We calculated the volume per atom and minimum direct gap of 6 crystals that contain hydrogen with rVV10, using Quantum ESPRESSO 7.5. The results are listed below. No calculation is needed for the mean atomic mass, since the formula determines it. Calculations of this kind do not show whether all of these crystals can be made. Some of them exist only on paper.

```
crystal          mean atomic mass (u)  volume per atom (Å³)  minimum direct gap (eV)
PH5C4SO4 (P-1)                     12                11.712                    2.596
Na2PtH6 (Fm-3m)                    27                10.651                    4.196
H3C8N2O2 (P2_1)                    11                10.392                    1.341
H2C11OF4 (P-1)                     13                10.362                    1.900
H5C4SNO4 (P-1)                     11                 9.805                    3.520
PH13C16O2 (P-1)                     8                 9.339                    1.160
```

Na2PtH6 has the largest minimum direct gap in the table, 4.196 eV, and PH13C16O2 has the smallest minimum direct gap, 1.160 eV. The mean atomic mass and the minimum direct gap tend to rise together: a higher mean atomic mass usually comes with a larger minimum direct gap. H2C11OF4 and H5C4SNO4 run counter to this tendency. The mean atomic mass of H2C11OF4 (13 u) exceeds that of H5C4SNO4 (11 u), whereas the minimum direct gap of H2C11OF4 (1.900 eV) is smaller than that of H5C4SNO4 (3.520 eV).